Calculated formation energy and mean nearest-neighbour distance of crystals that contain molybdenum

All values in the table are calculated. They cover the formation energy and mean nearest-neighbour distance of 16 crystals that contain molybdenum and come from PBEsol runs in GPAW.

| crystal | structure | formation energy (eV/atom) | mean nearest-neighbour distance (Å) |
|---|---|---|---|
| WMo5 | P2/m | -0.0062 | 2.71 |
| NiRu2Mo2Si4 | P3m1 | -0.0694 | 2.39 |
| TaNbMo6 | P4/mmm | -0.1034 | 2.74 |
| ZrMo2 | cubic Laves | -0.1361 | 2.81 |
| TiMoC2 | P-3m1 | -0.2209 | 2.19 |
| Ti6NbCo16Mo | I-42m | -0.2786 | 2.44 |
| Mo3Si | Pm-3n | -0.3718 | 2.50 |
| MoSiGe | C2/m | -0.4136 | 2.60 |
| Ta2MoC3 | P-3m1 | -0.4142 | 2.20 |
| Co3MoSi3Ge | R3 | -0.4252 | 2.33 |
| TiMo3C2N2 | P3m1 | -0.5429 | 2.15 |
| NbMoN | P3m1 | -0.6038 | 2.11 |
| Ti4Ta2NbMoC8 | Pm | -0.7220 | 2.17 |
| WMoO5 | I4mm | -1.8906 | 1.86 |
| BaMoO3 | cubic perovskite | -2.4885 | 2.17 |
| Ba2ZrMoO6 | Fm-3m | -2.9061 | 2.19 |

At the top end, ZrMo2 reaches a mean nearest-neighbour distance of 2.81 Å, and at the bottom end WMoO5 has 1.86 Å. The formation energy generally follows the mean nearest-neighbour distance: where one is larger, the other is usually higher. Compare Ba2ZrMoO6 and NbMoN: 2.19 Å against 2.11 Å for the mean nearest-neighbour distance, but -2.9061 eV/atom against -0.6038 eV/atom for the formation energy, so the formation energy of Ba2ZrMoO6 is lower despite its larger mean nearest-neighbour distance. The mean nearest-neighbour distance hardly separates TiMoC2 (2.19 Å) from BaMoO3 (2.17 Å), yet their formation energies are -0.2209 eV/atom and -2.4885 eV/atom.